## Computed electron affinity and band gap for films with (11-20) faces

All values in the table were calculated with PBE in CP2K 2026.2 and give the electron affinity and band gap of 7 films with (11-20) faces.

```
crystal           crystal structure              film  electron affinity (eV)  band gap (eV)
RbTlSnF6(11-20)                P3m1             9.3 Å                     3.2          4.792
Si2Sn(11-20)                  P-3m1   6.2 Å, H-capped                     3.2          1.536
Si3Sn(11-20)                   P3m1  10.1 Å, H-capped                     3.4          1.175
LiNbS3(11-20)                   R3c             9.5 Å                     5.3          1.156
Cd2AsCl(11-20)                 P3m1             9.0 Å                     4.4          0.776
InN(11-20)                 wurtzite             5.4 Å                     4.8          0.390
KSn2AsBr2(11-20)              P-6m2             6.3 Å                     4.3          0.265
```

Where the electron affinity is larger, the band gap is mostly smaller. One exception is LiNbS3(11-20), whose electron affinity (5.3 eV) is larger than that of KSn2AsBr2(11-20) (4.3 eV) while its band gap (1.156 eV) is larger than that of KSn2AsBr2(11-20) (0.265 eV). Crystals that contain tin (4 in the table) average 3.5 eV in electron affinity, the others 4.8 eV.